For 11 crystals that contain titanium, the mean nearest-neighbour distance, shear modulus and bulk modulus were calculated with SevenNet-l3i5 using SevenNet, and the results are collected in the table below. No calculation was needed for the mean atomic mass, which is obtained from the formula.

| crystal | structure | mean nearest-neighbour distance (Å) | mean atomic mass (u) | shear modulus (GPa) | bulk modulus (GPa) |
|---|---|---|---|---|---|
| Ca3TiP2C | P-6m2 | 2.574 | 34.6 | 16.4 | 68 |
| TiO2 | Fd-3m | 1.821 | 26.6 | 17.6 | 88 |
| HfTiPb2O6 | Amm2 | 2.046 | 73.7 | 41.8 | 113 |
| TiIn3O6 | R3 | 2.083 | 48.8 | 47.2 | 131 |
| ZrHfTi2Si8 | Cm | 2.541 | 49.2 | 75.2 | 147 |
| Hf2TiTaO8 | P2/m | 2.030 | 59.5 | 80.1 | 185 |
| Ti2GeSnO6 | Fm-3m | 2.119 | 38.3 | 87.4 | 194 |
| Hf2TiNbO8 | Cmm2 | 2.044 | 52.1 | 82.3 | 203 |
| HfTiNb2O8 | Cmm2 | 2.039 | 45.0 | 73.8 | 203 |
| HfTi2VO8 | P-1 | 1.966 | 37.8 | 91.6 | 216 |
| TiVC2 | Imma | 2.112 | 30.7 | 157.9 | 253 |

At the top of the range for mean nearest-neighbour distance is Ca3TiP2C, with 2.574 Å. At the bottom is TiO2, with 1.821 Å. Knowing the bulk modulus of a crystal in this table tells us little about its mean nearest-neighbour distance.